### Calculated elastic constant C13, elastic constant C12 and elastic constant C11 of crystals that contain selenium

The elastic constant C13, elastic constant C12 and elastic constant C11 of 15 crystals that contain selenium were obtained from PET-MAD-S 1.6 calculations run in UPET, and the results are tabulated here. No calculation was needed for the mean atomic mass, which followed from the formula.

| crystal | C13 (GPa) | mean atomic mass (u) | C12 (GPa) | C11 (GPa) |
|---|---|---|---|---|
| VMoSe5 (I4mm) | 27 | 77.4 | 81.1 | 77.23 |
| Sb3Se2S (P-3m1) | 56 | 92.5 | 75.3 | 86.27 |
| Cu3SeS2 (P3m1) | 73 | 55.6 | 74.2 | 111.96 |
| HgSnTeSe (P4/mmm) | 26 | 131.5 | 49.7 | 94.52 |
| InCuSe2 (R3m) | 30 | 84.1 | 45.4 | 95.73 |
| Cd2Hg6Te6SeS (R3m) | 28 | 144.1 | 32.8 | 61.88 |
| Cd4Hg3Te6Se (R3m) | 27 | 135.4 | 31.6 | 58.82 |
| CdPbSe2 (P-4m2) | 38 | 119.4 | 30.1 | 46.70 |
| Ba2ZrHfSe6 (P-3m1) | 13 | 101.8 | 29.8 | 74.16 |
| CdSe (P3_221) | 36 | 95.7 | 26.3 | 64.91 |
| ZnPbSe2 (P3m1) | 15 | 107.6 | 25.5 | 60.46 |
| Ba2NbSbSe6 (P-3m1) | 8 | 96.3 | 25.0 | 60.19 |
| CdGePbSe4 (I-4) | 14 | 101.2 | 16.1 | 35.99 |
| CaGe3Se2S2 (P4/mmm) | 15 | 60.0 | 16.0 | 157.96 |
| Ga2TeSe2 (I4_1md) | 11 | 85.0 | 13.5 | 59.31 |

- No crystal in the table had an elastic constant C13 above that of Cu3SeS2, which was 73 GPa, or below that of Ba2NbSbSe6, which was 8 GPa.
- The elastic constant C13 tended to follow the elastic constant C12. Crystals whose elastic constant C12 was higher generally showed a higher elastic constant C13.
- One counterexample was HgSnTeSe, whose elastic constant C12 of 49.7 GPa was higher than that of CdSe, at 26.3 GPa. Its elastic constant C13, 26 GPa, was nevertheless lower than the 36 GPa found for CdSe.
- Another exception concerned VMoSe5 and CdPbSe2. Although VMoSe5 had the higher elastic constant C12, at 81.1 GPa against 30.1 GPa, its elastic constant C13 was lower, at 27 GPa against 38 GPa for CdPbSe2.
- A mean elastic constant C13 of 43 GPa was found for the 4 crystals that contain sulfur, compared with 22 GPa for the remaining ones.